We ran PW91 calculations in SIESTA on 12 crystals of three elements, and what you see in the table are the resulting mean nearest-neighbour distance, formation energy and band gap. The mean atomic mass is set by the formula alone, and the calculations don't enter into it.

| crystal | structure | mean atomic mass (u) | mean nearest-neighbour distance (Å) | formation energy (eV/atom) | band gap (eV) |
|---|---|---|---|---|---|
| GeCO4 | Cc | 25 | 1.54 | −1.1416 | 3.08 |
| VPF | Cmmm | 34 | 2.15 | −1.2809 | 0.00 |
| In2Si2O7 | C2/m | 36 | 1.74 | −2.3360 | 2.54 |
| SrAl2Si2 | P-3m1 | 40 | 2.67 | −0.3628 | 0.00 |
| LiLuO2 | I4_1/amd | 53 | 2.21 | −3.0233 | 3.95 |
| ZrRuN2 | R-3m | 55 | 2.21 | −1.0089 | 0.38 |
| Co4SiGe | P-6m2 | 56 | 2.33 | −0.1593 | 0.00 |
| HfTiSi4 | F222 | 56 | 2.60 | −0.4949 | 0.00 |
| Sr3InN3 | P6_3/m | 60 | 2.36 | −0.7558 | 0.37 |
| InNiCu | P3m1 | 79 | 2.55 | 0.2939 | 0.00 |
| CsPbCl3 | cubic perovskite | 89 | 3.10 | −1.7369 | 2.16 |
| In5Sb4As | R3m | 114 | 2.82 | −0.1534 | 0.00 |

The mean nearest-neighbour distance spans from 1.54 Å for GeCO4 up to 3.10 Å for CsPbCl3. Now compare mean nearest-neighbour distance with mean atomic mass: crystals with a larger mean nearest-neighbour distance mostly have a higher mean atomic mass too. If you compare SrAl2Si2 with Co4SiGe, it goes against the trend. SrAl2Si2 has the larger mean nearest-neighbour distance (2.67 Å against 2.33 Å), and still its mean atomic mass (40 u) is lower than that of Co4SiGe (56 u).

Measured band gaps are usually larger than those calculated with PW91.